**Table of minimum direct gaps for crystals with the wurtzite structure**

Calculations with PBEsol in FLEUR give the minimum direct gaps of the 13 crystals with the wurtzite structure listed below. All calculations start from structures that had been relaxed with r2SCAN. The mean atomic mass in the table follows from the formula alone and needs no calculation.

| crystal | mean atomic mass (u) | minimum direct gap (eV) |
|---|---|---|
| ZnTe | 96 | 1.155 |
| MgSe | 52 | 2.535 |
| ZnO | 41 | 0.708 |
| CdTe | 120 | 0.588 |
| AlSb | 74 | 0.949 |
| MgS | 28 | 3.323 |
| ZnSe | 72 | 1.218 |
| MgTe | 76 | 2.342 |
| SnC | 65 | 0.904 |
| AlN | 20 | 4.162 |
| CdSe | 96 | 0.482 |
| SiC | 20 | 3.852 |
| ZnS | 49 | 2.081 |

There is a tendency for the mean atomic mass to be lower in crystals whose minimum direct gap is larger. Compare MgTe with ZnO: a larger minimum direct gap for MgTe (2.342 eV against 0.708 eV) comes with a higher mean atomic mass (76 u against 41 u).